Table of density of states near the Fermi level and work function for films with (100) faces that contain silicon

Listed here are 10 films with (100) faces that contain silicon together with their density of states near the Fermi level and work function, which were obtained from LDA calculations in CP2K. Before these calculations, the structures had been relaxed with PBEsol.

| crystal | crystal structure | film | DOS within 0.2 eV of the Fermi level (states/eV per atom) | work function (eV) |
|---|---|---|---|---|
| Si3Ge2C(100) | I-4m2 | 7.2 Å | 0.2 | 4.737 |
| ZrNiSi2(100) | Pmn2_1 | 7.7 Å | 0.3 | 4.279 |
| Si2GeC(100) | Pmn2_1 | 5.1 Å | 0.4 | 4.904 |
| Co2NiSi6(100) | Immm | 3.8 Å | 0.5 | 4.900 |
| MoSi2(100) | I4/mmm | 8.0 Å | 0.6 | 5.136 |
| TiVSi2Ge2(100) | C2 | 8.3 Å | 0.7 | 4.522 |
| Zr2Si(100) | I4/mcm | 13.1 Å | 0.7 | 3.132 |
| ZrCoNiSi2(100) | I-4m2 | 7.4 Å | 0.8 | 4.597 |
| TiCoSi(100) | Pnma | 12.1 Å | 0.9 | 4.931 |
| TiSi2(100) | Cmcm | 3.5 Å | 1.2 | 4.567 |

Comparing the density of states near the Fermi level with the work function across the table reveals no systematic trend. Across the table, the work function ranges from 3.132 eV for Zr2Si(100) to 5.136 eV for MoSi2(100).